This section looks at 16 films that contain iron. For each of them, the work function, mean nearest-neighbour distance and net spin moment per atom were calculated with PBE, using GPAW.

| crystal | crystal structure | film | work function (eV) | mean nearest-neighbour distance (Å) | net moment per atom (μB) |
|---|---|---|---|---|---|
| Fe2MoB4(001) | Immm | 12.6 Å | 4.46 | 1.949 | 0.3 |
| SrFe2As2(100) | I4/mmm | 7.9 Å | 3.83 | 2.518 | 0.7 |
| FeGe(10-10) | P6/mmm | 10.0 Å | 4.39 | 2.437 | 0.8 |
| FeBC(10-10) | P6_3mc | 9.4 Å | 4.19 | 1.742 | 0.9 |
| Al2Fe3Ru3(110) | – | 8 Å, Ru at the surface | 4.71 | 2.507 | 0.9 |
| Fe2CuAuP2(001) | – | 8 Å, P at the surface | 4.29 | 2.706 | 1.1 |
| Fe2Si(10-10) | P-3m1 | 6.8 Å | 4.61 | 2.368 | 1.1 |
| AlFeCo2(110) | P4/mmm | 4.0 Å | 4.73 | 2.401 | 1.3 |
| Fe2Ni3(111) | – | 10 Å, Fe at the surface | 5.06 | 2.488 | 1.4 |
| MnGaFePt(110) | F-43m | 6.3 Å | 4.68 | 2.559 | 1.5 |
| Fe2As(100) | P4/nmm | 3.7 Å | 4.46 | 2.405 | 1.6 |
| Fe2CoPd(110) | P4/mmm | 5.8 Å | 4.70 | 2.472 | 2.0 |
| Fe2CoNi(110) | P4/mmm | 4.1 Å | 4.75 | 2.385 | 2.1 |
| Fe3Co2(001) | – | 7 Å, Co at the surface | 4.05 | 2.417 | 2.3 |
| MnFe6(100) | C2/m | 4.4 Å | 4.20 | 2.420 | 2.4 |
| Mn2Fe5(001) | – | 10 Å, Mn at the surface | 3.83 | 2.460 | 2.5 |

For this set of crystals, the net spin moment per atom does not follow the mean nearest-neighbour distance in any obvious way. The net spin moment per atom ranges from 0.3 μB for Fe2MoB4(001) up to 2.5 μB for Mn2Fe5(001). With 2.437 Å and 2.417 Å, FeGe(10-10) and Fe3Co2(001) are very close in mean nearest-neighbour distance. Their net spin moment per atom, however, is 0.8 μB for FeGe(10-10) and 2.3 μB for Fe3Co2(001). Taking only the 3 crystals that contain manganese, the mean net spin moment per atom comes out as 2.1 μB, compared with 1.3 μB for the remaining ones.